Films that contain indium: minimum direct gap, ionisation energy and electron affinity

This table covers 16 films that contain indium and gives minimum direct gap, ionisation energy and electron affinity for each. The values come from RPBE calculations run in GPAW. The geometries come from an earlier relaxation with PBEsol.

```
crystal              crystal structure                    film  minimum direct gap (eV)  ionisation energy (eV)  electron affinity (eV)
In2SbP(11-20)                      R3m                   4.4 Å                     1.79                    4.84                    3.22
InAs(10-10)                   wurtzite                   3.7 Å                     1.71                    4.83                    3.24
In2SbAs(11-20)                    P3m1                   4.4 Å                     1.58                    5.02                    3.44
Al5Ga3In2N10(11-20)                  –  8 Å, In at the surface                     1.49                    5.05                    3.63
GaIn2P3(100)                     I-4m2                   4.0 Å                     1.60                    5.26                    3.66
AlInAsP(010)                        Cc                   8.2 Å                     1.70                    5.16                    3.75
GaInSbP(11-20)                     R3m                   8.4 Å                     1.04                    4.73                    3.79
In3AsP2(11-20)                    P3m1                   8.4 Å                     1.24                    5.04                    3.81
ScAlIn2N4(11-20)                     –  7 Å, Al at the surface                     1.52                    5.43                    3.93
AlInCu2O4(010)                    C2/m                   4.6 Å                     0.46                    4.37                    3.93
ScGaIn2N4(11-20)                     –  7 Å, Ga at the surface                     1.46                    5.56                    4.10
GaInTe5(100)                       I-4                  11.9 Å                     1.06                    5.26                    4.23
GaInN2(010)                         Cm                   6.7 Å                     1.03                    5.37                    4.37
GaInAsN(11-20)                    P3m1                   5.4 Å                     0.79                    4.63                    4.38
AlIn2P3(010)                      Imm2                   6.1 Å                     1.04                    5.15                    4.46
In2SeS(100)                     Pmn2_1                   6.0 Å                     0.81                    5.26                    4.54
```

- At the top for minimum direct gap stands In2SbP(11-20), with 1.79 eV. At the bottom stands AlInCu2O4(010), with 0.46 eV.
- Crystals with a larger electron affinity tend to have a smaller minimum direct gap.
- Compare AlIn2P3(010) with AlInCu2O4(010). The electron affinity is 4.46 eV for AlIn2P3(010) and 3.93 eV for AlInCu2O4(010). The minimum direct gap is 1.04 eV and 0.46 eV. So AlIn2P3(010) has the larger electron affinity and yet the larger minimum direct gap.
- ScGaIn2N4(11-20) and GaInSbP(11-20) are another exception. ScGaIn2N4(11-20) has the larger electron affinity, 4.10 eV against 3.79 eV. Yet its minimum direct gap is larger, 1.46 eV against 1.04 eV.